# A computational survey of substitution energy and maximum gap near the Fermi level in point defects in crystals that contain selenium

The table lists the substitution energy and maximum gap near the Fermi level of 14 point defects in crystals that contain selenium, calculated at the PBE level with VASP 6.6.1.

| crystal | crystal structure | defect | substitution energy (eV) | max. gap near the Fermi level (eV) |
|---|---|---|---|---|
| Cd2TeSe | R3m | I-doped, cell of 28 atoms | 0.7 | 0.229 |
| AlGaCu2Se4 | I-4 | Sb-doped, cell of 32 atoms | 1.7 | 0.243 |
| Sn2SeS3 | R-3m | Te-doped, cell of 24 atoms | 0.6 | 0.352 |
| Ge2Sn4Te5Se | P3m1 | Ag-doped, cell of 36 atoms | 0.7 | 0.461 |
| Cd5Te4Se | Cm | P-doped, cell of 30 atoms | 1.5 | 0.511 |
| CrAgSeS | R3m | P-doped, cell of 28 atoms | 0.7 | 0.652 |
| ScGe2SbSe5 | – | Cd-doped, sheet, cell of 36 atoms | -0.4 | 0.876 |
| KNaLi2Se2 | P4mm | Sb-doped, cell of 24 atoms | 3.1 | 1.090 |
| Zn2SeS | P-4m2 | In-doped, cell of 32 atoms | 1.5 | 1.145 |
| NaTiCu3Se4 | P-43m | Mg-doped, cell of 36 atoms | 1.2 | 1.218 |
| In2SeS | – | Cl-doped, sheet, cell of 36 atoms | 0.4 | 1.348 |
| Zn3SeS2 | Cm | P-doped, cell of 36 atoms | 1.9 | 1.456 |
| BaPbSeS | R3m | Ca-doped, cell of 28 atoms | 0.0 | 1.696 |
| Al2SeS | – | Br-doped, sheet, cell of 36 atoms | 1.1 | 1.853 |

A comparison of the substitution energy with the maximum gap near the Fermi level yields no discernible pattern across this set. The substitution energy ranges from -0.4 eV for Cd-doped ScGe2SbSe5 to 3.1 eV for Sb-doped KNaLi2Se2.